This table gathers calculated values of electron affinity and ionisation energy for 10 films with (11-20) faces that contain antimony. The calculations used PBE and were run in GPAW. Structural relaxation was done separately, with PBEsol.

| crystal | crystal structure | film | electron affinity (eV) | ionisation energy (eV) |
|---|---|---|---|---|
| AlInSbN(11-20) | P3m1 | 3.9 Å | 3.3 | 4.91 |
| GaInSbAs(11-20) | R3m | 4.3 Å | 3.5 | 4.87 |
| Ga2InBiSb2(11-20) | P3m1 | 4.5 Å | 3.5 | 4.47 |
| GaInSb2(11-20) | P3m1 | 11.1 Å | 3.6 | 4.49 |
| CaAlCuSb2(11-20) | P3m1 | 6.6 Å | 3.8 | 3.90 |
| In3SbP2(11-20) | P3m1 | 8.6 Å | 3.9 | 4.92 |
| In2SbAs(11-20) | R3m | 8.9 Å | 3.9 | 4.71 |
| AlInSbAs(11-20) | R3m | 8.6 Å | 4.0 | 4.90 |
| B2SbAs(11-20) | R3m | 3.5 Å | 4.1 | 5.11 |
| GaInSbN(11-20) | P3m1 | 7.7 Å | 4.2 | 4.40 |

The ionisation energy is highest for B2SbAs(11-20) (5.11 eV) and lowest for CaAlCuSb2(11-20) (3.90 eV). The electron affinity does not follow the ionisation energy in any obvious way here. On average, the ionisation energy is 4.90 eV for the 4 crystals that contain arsenic and 4.51 eV for the others. With almost equal ionisation energies of 4.91 eV and 4.90 eV, AlInSbN(11-20) and AlInSbAs(11-20) still differ clearly in electron affinity: 3.3 eV against 4.0 eV.